The density of states near the Fermi level and maximum atomic spin moment of 6 crystals that contain molybdenum were obtained from LDA (VWN) calculations performed with FLEUR and are collected in the table. Structural relaxation had been performed with PBE before the calculations reported here. Unlike the other quantities, the mean atomic mass follows from the composition alone and was not obtained from the calculations.

| crystal | structure | DOS within 0.2 eV of the Fermi level (states/eV per atom) | mean atomic mass (u) | max. spin moment of an atom (μB) |
|---|---|---|---|---|
| Ag3Mo | Fm-3m | 1.218 | 105 | 0.4 |
| CoMo3 | P4/mmm | 1.278 | 87 | 1.2 |
| Co2Mo | cubic Laves | 1.774 | 71 | 0.6 |
| Ti3Mo | Fm-3m | 2.204 | 60 | 0.0 |
| TiAlCoMo | F-43m | 1.360 | 57 | 1.1 |
| CrMoN2 | P4/mmm | 0.780 | 44 | 2.2 |

Crystals with a larger maximum atomic spin moment tend to have a lower density of states near the Fermi level. A departure from this tendency is seen for TiAlCoMo and Ag3Mo. Although the maximum atomic spin moment of TiAlCoMo (1.1 μB) is larger than that of Ag3Mo (0.4 μB), its density of states near the Fermi level is higher, at 1.360 states/eV per atom against 1.218 states/eV per atom. Of all entries, Ti3Mo has the highest density of states near the Fermi level and CrMoN2 the lowest, with 2.204 states/eV per atom and 0.780 states/eV per atom respectively.